**A look at outward shift of the neighbours and maximum shift of a host atom across silicon vacancies**

Here are 12 silicon vacancies, and for each one we've got the outward shift of the neighbours and maximum shift of a host atom, computed with GFN1-xTB using tblite 0.8.0.

| crystal | crystal structure | defect | mean outward shift of neighbours (Å) | max. shift of a host atom (Å) |
|---|---|---|---|---|
| Si3Ge5 | P-43m | Si vacancy, cell of 31 atoms | -0.069 | 0.070 |
| SiGe3 | C2/m | Si vacancy, +1% biaxial strain in the (11-20) plane, cell of 31 atoms | -0.139 | 0.195 |
| SiC | Amm2 | Si vacancy (next to 3 C), +3% biaxial strain in the (001) plane, cell of 31 atoms | 0.204 | 0.306 |
| Si2Ge3Sn | I-4m2 | Si vacancy, +1% biaxial strain in the (001) plane, cell of 53 atoms | -0.268 | 0.588 |
| TaSi4C5 | P3m1 | Si vacancy (site 2 of 4), cell of 39 atoms | 0.373 | 0.592 |
| SiSn | R3m | Si vacancy (next to 1 Si and 3 Sn), cell of 31 atoms | -0.631 | 0.639 |
| Si2Sn | Imm2 | Si vacancy (next to 1 Si and 3 Sn), cell of 29 atoms | -0.397 | 0.662 |
| Si2GeSn | Pmm2 | Si vacancy (next to 2 Si and 2 Sn), +2% biaxial strain in the (001) plane, cell of 31 atoms | -0.601 | 0.782 |
| Si4GeSn5 | R3m | Si vacancy (next to 3 Ge and 1 Sn), cell of 29 atoms | -0.440 | 1.708 |
| Si4Ge4SnC | Cm | Si vacancy (site 4 of 4), cell of 29 atoms | -0.568 | 1.933 |
| SiGe2Sn | Cm | Si vacancy (site 2 of 3), cell of 23 atoms | -0.581 | 2.285 |
| Si5Ge4Sn | Imm2 | Si vacancy (site 4 of 5), cell of 49 atoms | -0.599 | 2.306 |

Crystals with a larger maximum shift of a host atom mostly have a smaller outward shift of the neighbours. It doesn't hold for the Si vacancy in Si4Ge4SnC compared with the Si vacancy in SiSn. Its maximum shift of a host atom is larger (1.933 Å against 0.639 Å), yet its outward shift of the neighbours, at -0.568 Å, is larger than that of the Si vacancy in SiSn, at -0.631 Å.

Averaged over the 8 crystals that contain tin, maximum shift of a host atom comes to 1.363 Å. For all the others it's 0.291 Å. If you only looked at maximum shift of a host atom, you'd call the Si vacancy in Si2Ge3Sn (0.588 Å) and the Si vacancy in TaSi4C5 (0.592 Å) alike. Their outward shift of the neighbours of -0.268 Å and 0.373 Å says otherwise.